We calculated the maximum zone-centre phonon frequency without LO shift and bulk modulus of 14 crystals of the CsCl type with SevenNet-l3i5 in SevenNet 0.13.0. The table collects the results.

```
crystal  max. phonon at Γ, no LO shift (cm⁻¹)  bulk modulus (GPa)
NiB                                      67.4               364.4
SrHg                                     67.9                28.7
SrTl                                     69.7                25.8
SrMg                                    146.5                22.5
TiRu                                    152.7               240.6
TaNb                                    165.6               184.8
TiCu                                    167.4               130.8
NbMo                                    169.6               219.8
ScRu                                    174.4               141.6
FeCo                                    175.3                67.5
MgPd                                    198.9                97.4
CuIr                                    199.6               222.5
VMn                                     233.4               234.4
AlNi                                    275.1               162.7
```

For these crystals, bulk modulus and maximum zone-centre phonon frequency without LO shift are not clearly related. For the 3 crystals that contain strontium, the mean maximum zone-centre phonon frequency without LO shift is 94.7 cm⁻¹, compared with 179.9 cm⁻¹ for the rest. AlNi has the highest maximum zone-centre phonon frequency without LO shift in the table (275.1 cm⁻¹), and NiB has the lowest maximum zone-centre phonon frequency without LO shift (67.4 cm⁻¹).